# Reading a table of crystals of space group Cm that contain carbon: band gaps

Consider the following 6 crystals of space group Cm that contain carbon. Their band gaps were calculated using VASP at the PBE+D3(BJ) level, and the results are given in the table. The crystal structures had been relaxed beforehand with PBE. Unlike the other columns, the mean atomic mass needs no calculation beyond the formula itself.

\begin{tabular}{lrr}
\hline
crystal & band gap (eV) & mean atomic mass (u) \\
\hline
Ge3Sn5C2 & 0.000 & 84 \\
Si2Ge2SnC & 0.000 & 55 \\
Ag4GeCS6 & 0.640 & 59 \\
Li4GeCS6 & 1.269 & 25 \\
Na4GeCS6 & 1.292 & 31 \\
Si4GeC5 & 1.420 & 25 \\
\hline
\end{tabular}

The mean atomic mass and the band gap broadly move in opposite directions: the crystals with a higher mean atomic mass are, for the most part, those with a smaller band gap. This does not hold for every pair. Although the mean atomic mass of Ag4GeCS6 (59 u) is higher than that of Si2Ge2SnC (55 u), the band gap of Ag4GeCS6 is larger: 0.640 eV against 0.000 eV. Of the crystals listed, 3 contain sulfur. Their mean band gap is 1.067 eV, against 0.473 eV for the others.